## Densities of states near the Fermi level of crystals of two elements, computed values

Listed here are 14 crystals of two elements together with their densities of states near the Fermi level, which were computed with rSCAN using GPAW 26.7.0. The geometries were taken from an earlier relaxation with r2SCAN. The mean atomic mass listed in the table is not a result of the calculations but follows directly from the chemical formula.

| crystal | DOS within 0.2 eV of the Fermi level (states/eV per atom) | mean atomic mass (u) |
|---|---|---|
| TaW (Fd-3m) | 0.718 | 182.4 |
| Nb3Sn (Cu3Au type) | 0.952 | 99.4 |
| NbRu (P4/mmm) | 1.140 | 97.0 |
| BaSi2 (CdI2 type) | 0.286 | 64.5 |
| LiIn (CsCl type) | 0.279 | 60.9 |
| NbAl (Cmmm) | 0.410 | 59.9 |
| ZrSi (Pnma) | 0.240 | 59.7 |
| ZrSi (Cmcm) | 0.270 | 59.7 |
| VCo3 (Cu3Au type) | 0.653 | 56.9 |
| CaAl2 (cubic Laves) | 0.432 | 31.3 |
| Be2Ge (antifluorite) | 0.073 | 30.2 |
| Si7C (P-43m) | 0.035 | 26.1 |
| Si5C (P3m1) | 0.063 | 25.4 |
| Si3C (P3m1) | 0.177 | 24.1 |

Among the entries, NbRu has the highest density of states near the Fermi level at 1.140 states/eV per atom, while Si7C has the lowest, at 0.035 states/eV per atom. In general, a higher mean atomic mass goes along with a higher density of states near the Fermi level in this set. The tendency does not hold for every pair. LiIn has the higher mean atomic mass (60.9 u against 56.9 u for VCo3), yet its density of states near the Fermi level of 0.279 states/eV per atom is lower than that of VCo3, at 0.653 states/eV per atom. A further exception concerns ZrSi (Pnma) and CaAl2: ZrSi (Pnma) has the higher mean atomic mass of the two, 59.7 u against 31.3 u, yet its density of states near the Fermi level is lower than that of CaAl2, with 0.240 states/eV per atom compared with 0.432 states/eV per atom.